The Debye temperature and mean nearest-neighbour distance of 20 crystals that contain tin are given below. These values come from calculations with PBEsol in Quantum ESPRESSO.

```
crystal       structure  elastic Debye temperature (K)  mean nearest-neighbour distance (Å)
HfSnS4              I-4                         134.77                               2.3985
BaSrSn     half-Heusler                         156.05                               3.5155
LaSnPb2          P4/mmm                         178.40                               3.4165
Sn3PbO8            Immm                         446.89                               2.0757
MgNi2Sn         Heusler                         363.08                               2.6372
TaIrSn     half-Heusler                         297.22                               2.6684
BaGaSnH            P3m1                         270.80                               2.2047
Ba2ZrSnO6         Fm-3m                         512.54                               2.2456
Si2GeSn           P-4m2                         373.22                               2.4682
Ag3Sn        Cu3Au type                         211.44                               2.9432
SiGe2SnO8          Cmmm                         723.09                               1.8584
Si2GeSn            Fmm2                         319.64                               2.4435
GeSnS4              I-4                         191.38                               2.2571
Si5Sn3            P-43m                         360.62                               2.4675
SiSn3O8            Immm                         560.80                               1.9040
TiNiSn     half-Heusler                         409.92                               2.5418
PtSn          NiAs type                         236.30                               2.7291
Sr6SnPbO2         Fm-3m                         290.33                               2.7630
Cd3SnSe4         P4/mmm                         239.63                               2.8011
MgZnSn2O6            R3                         476.37                               2.0367
```

The Debye temperature and the mean nearest-neighbour distance are roughly opposed here. A higher Debye temperature generally comes with a smaller mean nearest-neighbour distance. An example against the trend is Sr6SnPbO2 compared with HfSnS4. With 290.33 K against 134.77 K, Sr6SnPbO2 has the higher Debye temperature. Its mean nearest-neighbour distance, however, is larger: 2.7630 Å against 2.3985 Å. Some crystals here contain oxygen, namely 6 of them. Their Debye temperature averages 501.67 K. The rest average 267.32 K. Look at the column for the Debye temperature. Its largest entry, 723.09 K, is that of SiGe2SnO8. Its smallest entry, 134.77 K, is that of HfSnS4.